We calculated the mean nearest-neighbour distance and formation energy of 8 crystals of three elements with PBE. The calculations were run in CP2K. The results are in the table.

| crystal | mean nearest-neighbour distance (Å) | formation energy (eV/atom) |
|---|---|---|
| MgZrO3 (R3c) | 2.0560 | -3.08 |
| AlGaO3 (R-3) | 1.9023 | -2.37 |
| Sc4InN5 (I4/mmm) | 2.2385 | -1.50 |
| CaTiN2 (P-6m2) | 2.1985 | -0.92 |
| Zr2AlSb (Pmn2_1) | 2.8064 | -0.57 |
| Na2OsSe4 (P-62m) | 2.6481 | -0.31 |
| Li18Si3Ge5 (P3m1) | 2.5697 | -0.31 |
| Cu5Se2S3 (R3m) | 2.2816 | -0.18 |

The mean nearest-neighbour distance is largest for Zr2AlSb, at 2.8064 Å. It is smallest for AlGaO3, at 1.9023 Å. Crystals with a larger mean nearest-neighbour distance mostly have a higher formation energy as well. This is a trend, not a strict rule. Compare Zr2AlSb with Cu5Se2S3. The mean nearest-neighbour distance is larger for Zr2AlSb (2.8064 Å) than for Cu5Se2S3 (2.2816 Å). But the formation energy of Zr2AlSb (-0.57 eV/atom) is lower than that of Cu5Se2S3 (-0.18 eV/atom).